Crystals of three elements: volume per atom and elastic constant C44

Calculations with PET-OMat-S, carried out in UPET 0.3.1, yielded the volume per atom and elastic constant C44 of the 14 crystals of three elements shown in the table.

```
crystal                volume per atom (Å³)  C44 (GPa)
GaBi3Br3 (Pm-3m)                     33.364        1.2
CrAuTe2 (P-3m1)                      23.704        2.3
Ga3As2N (I-4m2)                      19.135       57.5
Ta6GaPb (Pm-3)                       18.481       29.1
TiCoBi (half-Heusler)                18.292       47.3
InCu2Ag3 (P-6m2)                     16.961       32.2
InAgO2 (R-3m)                        15.383        9.8
TaVIr2 (P4/mmm)                      14.982      134.8
FePdRh2 (P4mm)                       13.996      105.3
Co3NiPt4 (Im-3m)                     13.517      127.1
Hg2Re2O7 (Fd-3m)                     13.106       97.1
NiCuRu (P3m1)                        12.343       76.6
Ti3VO8 (P-4m2)                       11.671       39.6
Zr2WN3 (P-3m1)                       11.422      179.6
```

The elastic constant C44 ranges from 1.2 GPa for GaBi3Br3 to 179.6 GPa for Zr2WN3. In most cases, the volume per atom is smaller where the elastic constant C44 is higher.

One departure is seen for TaVIr2, whose elastic constant C44 of 134.8 GPa is higher than the 39.6 GPa of Ti3VO8, while its volume per atom of 14.982 Å³ is larger than the 11.671 Å³ of Ti3VO8. The mean elastic constant C44 is 29.3 GPa among the 3 crystals that contain gallium and 77.4 GPa among the others.